### Crystals that contain phosphorus: calculated formation energy and band gap

The table below lists the formation energy and band gap of 18 crystals that contain phosphorus, calculated with PBE+D3 in CP2K. The mean atomic mass is not a calculated result. It follows directly from the formula.

| crystal | structure | formation energy (eV/atom) | mean atomic mass (u) | band gap (eV) |
|---|---|---|---|---|
| In4Sb2AsP | Pm | −0.17 | 101.1 | 0.00 |
| In4SbAs2P | P-42m | −0.20 | 95.2 | 0.00 |
| Ag2PSe | R-3m | 0.16 | 81.4 | 0.00 |
| Ga4SbAs2P | P-42m | −0.31 | 72.7 | 0.00 |
| Al2In4As3P3 | Pmm2 | −0.35 | 69.2 | 0.56 |
| ZnGeAsP | P3m1 | −0.16 | 61.0 | 0.00 |
| Al3Ga4As6P | I-4m2 | −0.45 | 60.0 | 0.92 |
| Al4SbAs2P | P-42m | −0.42 | 51.3 | 0.68 |
| Al2InAsP2 | Cm | −0.47 | 50.9 | 1.34 |
| Al5Ga2As5P2 | R3m | −0.50 | 50.8 | 1.22 |
| NaSrP | P-62m | −0.88 | 47.2 | 1.32 |
| SrLiAl2InP4 | P-42m | −0.61 | 43.0 | 0.90 |
| Al2AsP | R3m | −0.57 | 40.0 | 1.47 |
| AlGaBP3 | P3m1 | −0.30 | 33.4 | 0.95 |
| SrLiAl3P4 | P-43m | −0.65 | 33.3 | 1.41 |
| Al5GaAsPN4 | P3 | −0.80 | 30.5 | 0.59 |
| BP | NiAs type | 0.71 | 20.9 | 0.00 |
| AlBPN | P3m1 | −0.83 | 20.7 | 1.39 |

Crystals with a larger band gap mostly have a lower formation energy, though not in every case. One exception: Al2InAsP2 has the larger band gap (1.34 eV against 0.59 eV for Al5GaAsPN4), yet its formation energy (−0.47 eV/atom) is higher than that of Al5GaAsPN4 (−0.80 eV/atom).

Averaged over the 11 crystals that contain aluminium, the formation energy is −0.54 eV/atom, against −0.12 eV/atom for the rest. Formation energy ranges from −0.88 eV/atom for NaSrP up to 0.71 eV/atom for BP.